## Bulk modulus and Young's modulus in a set of crystals of space group Pm that contain germanium

The table below lists bulk modulus and Young's modulus for 11 crystals of space group Pm that contain germanium, calculated with PET-OMAD-S in UPET. The mean atomic mass column comes from the formulas, not from the calculations.

| crystal | bulk modulus (GPa) | Young's modulus (GPa) | mean atomic mass (u) |
|---|---|---|---|
| ZrSi2GeO8 | 245.8 | 362 | 29 |
| Ta2W2Si5Ge3 | 185.0 | 325 | 91 |
| Mo4SiGe7 | 169.7 | 269 | 77 |
| Ti3TaSi3Ge | 151.8 | 234 | 60 |
| Zr3HfSi3Ge | 133.8 | 209 | 76 |
| ScVSiGe | 127.0 | 182 | 49 |
| HfGe5N8 | 148.7 | 140 | 47 |
| TiPd2PtSi3Ge | 146.6 | 124 | 77 |
| Si10GeSn4C | 75.4 | 96 | 53 |
| Si4Ge6SnPb | 62.5 | 85 | 73 |
| GeSn2Pb | 39.9 | 42 | 129 |

The highest Young's modulus in the table belongs to ZrSi2GeO8 (362 GPa), the lowest to GeSn2Pb (42 GPa). There is a tendency for bulk modulus and Young's modulus to go up together, with some exceptions. Compare HfGe5N8 and Zr3HfSi3Ge: bulk modulus 148.7 GPa and 133.8 GPa, Young's modulus 140 GPa and 209 GPa. Here the crystal with the higher bulk modulus has the lower Young's modulus, against the trend. Among the 3 crystals that contain tin, the mean Young's modulus is 74 GPa, compared with 231 GPa for the remaining ones.